Listed here are 11 films that contain oxygen with their surface energy and mean nearest-neighbour distance. The values come from calculations with MACE-MPA-0, run in MACE 0.3.16.

```
crystal          crystal structure    film  surface energy (J/m²)  mean nearest-neighbour distance (Å)
Lu2Si2O7(110)                 C2/m   5.3 Å                  1.161                               1.7355
YCuO2(11-20)                  R-3m   7.0 Å                  0.933                               1.9165
YAlO3(11-20)                  R-3c   8.0 Å                  1.171                               1.9454
LiNiO2(001)               I4_1/amd   8.3 Å                  1.250                               1.9788
LiBiO3(11-20)                 R-3c   8.2 Å                  0.848                               1.9927
MgZnCdO3(11-20)               P3m1  10.0 Å                  0.836                               1.9930
HfSnO4(010)                 P2_1/m   3.4 Å                  0.760                               2.0026
ZrHfO4(100)                   Pmmn   3.6 Å                  0.818                               2.0032
SrSb2O6(10-11)               P-31m   7.0 Å                  0.886                               2.0290
ZnO(001)                 rock salt   8.5 Å                  0.678                               2.1634
Na2O(111)             antifluorite  19.2 Å                  0.295                               2.4110
```

- A higher surface energy goes, on the whole, with a smaller mean nearest-neighbour distance.
- Compared with Lu2Si2O7(110), LiNiO2(001) has a higher surface energy, 1.250 J/m² against 1.161 J/m². Even so, its mean nearest-neighbour distance of 1.9788 Å is larger than that of Lu2Si2O7(110), 1.7355 Å.
- The mean nearest-neighbour distance ranges from 1.7355 Å for Lu2Si2O7(110) to 2.4110 Å for Na2O(111).